Computed surface energy and mean nearest-neighbour distance of films that contain oxygen

Using rigid-ion Morse in LAMMPS, we calculated the surface energy and mean nearest-neighbour distance of 13 films that contain oxygen, which the table below summarizes.

\begin{tabular}{lrrrr}
\hline
crystal & crystal structure & film & surface energy (J/m²) & mean nearest-neighbour distance (Å) \\
\hline
BaO(001) & rock salt & 8.4 Å & 0.576 & 2.751 \\
CaO(001) & rock salt & 7.2 Å & 0.814 & 2.387 \\
ZrO2(010) & P2\_1/c & 10.5 Å & 3.876 & 2.069 \\
ZnSnO3(11-20) & R3c & 10.7 Å & 1.976 & 1.984 \\
CaTiO3(001) & Pnma & 8.0 Å & 1.657 & 1.979 \\
MgZn2O3(010) & Imm2 & 19.6 Å & 1.284 & 1.950 \\
MgSn2O5(001) & Cmcm & 5.1 Å & 2.036 & 1.938 \\
MgZn3O4(010) & Cm & 6.5 Å & 1.270 & 1.929 \\
ScAlO3(001) & Pnma & 9.9 Å & 2.280 & 1.921 \\
ZrTiO4(110) & Pmc2\_1 & 10.7 Å & 0.833 & 1.896 \\
ZrGeO4(010) & P2\_1/m & 3.7 Å & 1.380 & 1.802 \\
MgGeO3(100) & C2/m & 18.5 Å & 0.707 & 1.790 \\
SnSiO4(100) & P-42\_1m & 8.9 Å & 1.499 & 1.729 \\
\hline
\end{tabular}

The mean nearest-neighbour distance spans from 1.729 Å for SnSiO4(100) to 2.751 Å for BaO(001). No systematic trend connects the mean nearest-neighbour distance with the surface energy in the table. ScAlO3(001) and ZrTiO4(110) have nearly the same mean nearest-neighbour distance (1.921 Å and 1.896 Å) but clearly different values of the surface energy (2.280 J/m² and 0.833 J/m²).